Computed maximum gap near the Fermi level and maximum atomic spin moment of selected point defects in crystals that contain oxygen

Listed are 11 point defects in crystals that contain oxygen with their maximum gap near the Fermi level and maximum atomic spin moment, as calculated by PBEsol in CP2K 2026.2.

<table>
<tr><th>crystal</th><th>crystal structure</th><th>defect</th><th>max. gap near the Fermi level (eV)</th><th>max. spin moment of an atom (μB)</th></tr>
<tr><td>BaSb2O6</td><td>P-31m</td><td>Si-doped, cell of 27 atoms</td><td>2.649</td><td>0.17</td></tr>
<tr><td>LaAlO3</td><td>I4/mcm</td><td>Hg-doped, cell of 40 atoms</td><td>2.930</td><td>0.20</td></tr>
<tr><td>Ba2MgB2O6</td><td>R-3m</td><td>25% Si</td><td>1.946</td><td>0.41</td></tr>
<tr><td>Mg2SiO4</td><td>spinel</td><td>F interstitial, cell of 29 atoms</td><td>2.282</td><td>0.65</td></tr>
<tr><td>MoO3</td><td>–</td><td>25% Ta, sheet</td><td>1.107</td><td>0.71</td></tr>
<tr><td>Zr3HfO8</td><td>Amm2</td><td>12.5% N</td><td>1.586</td><td>0.83</td></tr>
<tr><td>SiO2</td><td>I-42d</td><td>Si vacancy, cell of 23 atoms</td><td>4.045</td><td>0.88</td></tr>
<tr><td>MgV2O6</td><td>C2/m</td><td>16.7% N</td><td>0.973</td><td>0.89</td></tr>
<tr><td>Ga2O3</td><td>C2/m</td><td>16.7% N</td><td>0.769</td><td>0.92</td></tr>
<tr><td>TiO2</td><td>P4_2/mnm</td><td>Ti vacancy, cell of 23 atoms</td><td>1.577</td><td>0.98</td></tr>
<tr><td>Ta2NiO6</td><td>P4_2/mnm</td><td>Ga-doped, cell of 36 atoms</td><td>0.719</td><td>1.39</td></tr>
</table>

The largest maximum gap near the Fermi level in the table is found for the Si vacancy in SiO2 (4.045 eV), the smallest for Ga-doped Ta2NiO6 (0.719 eV). On the whole, the maximum gap near the Fermi level is smaller where the maximum atomic spin moment is larger, although the tendency is not strict. One departure from this is found for the Si vacancy in SiO2 compared with Ba2MgB2O6 with 25% Si. The maximum atomic spin moment is larger for the Si vacancy in SiO2 (0.88 μB against 0.41 μB), but the maximum gap near the Fermi level is larger (4.045 eV against 1.946 eV). A similar maximum atomic spin moment does not imply a similar maximum gap near the Fermi level: the Si vacancy in SiO2 and MgV2O6 with 16.7% N, with 0.88 μB and 0.89 μB, have a maximum gap near the Fermi level of 4.045 eV and 0.973 eV, respectively.